**A table of density of states near the Fermi level and surface energy for films with (10-10) faces**

We calculated the density of states near the Fermi level and surface energy of 14 films with (10-10) faces using LDA as implemented in the unnamed plane-wave code. The table below collects the values.

```
crystal        crystal structure    film  DOS within 0.2 eV of the Fermi level (states/eV per atom)  surface energy (J/m²)
TiS(10-10)             NiAs type  13.8 Å                                                       0.86                  1.494
MnNiS2(10-10)               R-3m   3.8 Å                                                       0.72                  0.209
CoRe3(10-10)            P6_3/mmc   9.2 Å                                                       0.89                  3.759
YTaC2(10-10)                R-3m   5.6 Å                                                       0.62                  3.406
GeSn(10-10)            NiAs type  10.1 Å                                                       0.43                  0.483
Nb2CN(10-10)                R-3m   5.4 Å                                                       0.48                  3.152
NbSiC2(10-10)             P6_3mc  11.0 Å                                                       0.35                  1.724
Pd2Si(10-10)               P-62m  16.7 Å                                                       0.22                  1.879
TaN(10-10)                 P-62m  11.9 Å                                                       0.33                  3.174
WMo2(10-10)            CdI2 type  15.3 Å                                                       0.63                  3.457
BaMg2(10-10)            P6_3/mmc  11.2 Å                                                       0.95                  0.561
TiFe2(10-10)            P6_3/mmc   7.9 Å                                                       1.37                  3.238
NbMnGe(10-10)              P-62m  11.0 Å                                                       0.89                  2.842
TaGeC2(10-10)             P6_3mc   5.6 Å                                                       0.25                  1.873
```

There was no obvious pattern connecting the surface energy to the density of states near the Fermi level in this set. The highest surface energy belonged to CoRe3(10-10) (3.759 J/m²), the lowest to MnNiS2(10-10) (0.209 J/m²).